Calculated Fermi velocity and density of states near the Fermi level of crystals of space group I4/mmm

Each of the 8 crystals of space group I4/mmm in the table was calculated with WC using SIESTA, and the columns give their Fermi velocity and density of states near the Fermi level. Before these calculations, the structures were relaxed with a different method, PBEsol.

<table>
<tr><th>crystal</th><th>mean Fermi velocity (×10⁵ m/s)</th><th>DOS within 0.2 eV of the Fermi level (states/eV per atom)</th></tr>
<tr><td>CoNi3</td><td>2.6</td><td>1.28</td></tr>
<tr><td>ZrTa2</td><td>3.7</td><td>1.27</td></tr>
<tr><td>MnGaNi2</td><td>4.6</td><td>0.44</td></tr>
<tr><td>Al3Ag</td><td>13.4</td><td>0.33</td></tr>
<tr><td>Al3Ni</td><td>6.8</td><td>0.50</td></tr>
<tr><td>Al3Cu</td><td>12.8</td><td>0.34</td></tr>
<tr><td>TiAl3</td><td>4.7</td><td>0.43</td></tr>
<tr><td>FeNi2</td><td>3.8</td><td>0.77</td></tr>
</table>

There is a general tendency in the table for the Fermi velocity to be lower when the density of states near the Fermi level is higher. Al3Ni and MnGaNi2 show that the rule can fail. The density of states near the Fermi level is higher for Al3Ni (0.50 states/eV per atom) than for MnGaNi2 (0.44 states/eV per atom), whereas the Fermi velocity is higher for Al3Ni (6.8 ×10⁵ m/s) than for MnGaNi2 (4.6 ×10⁵ m/s). Among the entries, 4 crystals contain aluminium. Their Fermi velocity averages 9.4 ×10⁵ m/s, while the others average 3.7 ×10⁵ m/s.